**Crystals of space group Cmcm that contain oxygen: bulk modulus, Debye temperature and Young's modulus**

This entry collects 10 crystals of space group Cmcm that contain oxygen. For each one I list the bulk modulus, Debye temperature and Young's modulus, calculated in MACE 0.3.16 at the MACE-MPA-0 level.

```
crystal   bulk modulus (GPa)  elastic Debye temperature (K)  Young's modulus (GPa)
SnSbClO2                51.7                         228.92                     49
Ti2As2O                 37.4                         234.73                     39
Ba2SrO3                 67.4                         285.84                     80
CeNO4                   48.4                         304.13                     51
CdSn2O5                130.0                         329.58                     97
CaSeO4                  57.4                         376.14                     69
Y2ZrO5                 138.0                         419.25                    122
GdYCuO4                150.6                         420.24                    159
Li4SiO4                 88.4                         750.39                    134
Al2SiO5                221.7                         905.31                    302
```

Crystals with a higher Young's modulus mostly have a higher bulk modulus as well, though not in every case. I note CeNO4 as an exception. Against SnSbClO2, it has the higher Young's modulus (51 GPa against 49 GPa), while its bulk modulus is lower (48.4 GPa against 51.7 GPa).